Crystals that contain aluminium compared by minimum optical phonon frequency and lattice thermal conductivity at 300 K

In this section we look at 8 crystals that contain aluminium, whose minimum optical phonon frequency and lattice thermal conductivity at 300 K were calculated with PBEsol in VASP and are given in the table below.

\begin{tabular}{lrr}
\hline
crystal & min. optical phonon at Γ (cm⁻¹) & lattice thermal conductivity at 300 K (W/(m K)) \\
\hline
AlGa2In2Sb5 (R3m) & 25.5 & 10 \\
AlGa3InAs5 (R3m) & 37.5 & 17 \\
Al3GaSb4 (P3m1) & 38.0 & 24 \\
Al2Se3 (I4\_1md) & 47.3 & 2 \\
Al2GaSb2As (Cm) & 58.9 & 24 \\
Al2InAs3 (I-4m2) & 60.2 & 19 \\
InAlN2 (Pmn2\_1) & 99.7 & 62 \\
Al4As3N (I-42m) & 108.6 & 28 \\
\hline
\end{tabular}

On the whole, crystals with a higher minimum optical phonon frequency also tend to have a higher lattice thermal conductivity at 300 K, although the trend is not without exceptions. The tendency does not hold for Al2Se3 and AlGa3InAs5. With a higher minimum optical phonon frequency (47.3 cm⁻¹ against 37.5 cm⁻¹), Al2Se3 still has a lower lattice thermal conductivity at 300 K (2 W/(m K) against 17 W/(m K)). The lattice thermal conductivity at 300 K is highest for InAlN2, where it reaches 62 W/(m K), and lowest for Al2Se3, where it comes to 2 W/(m K).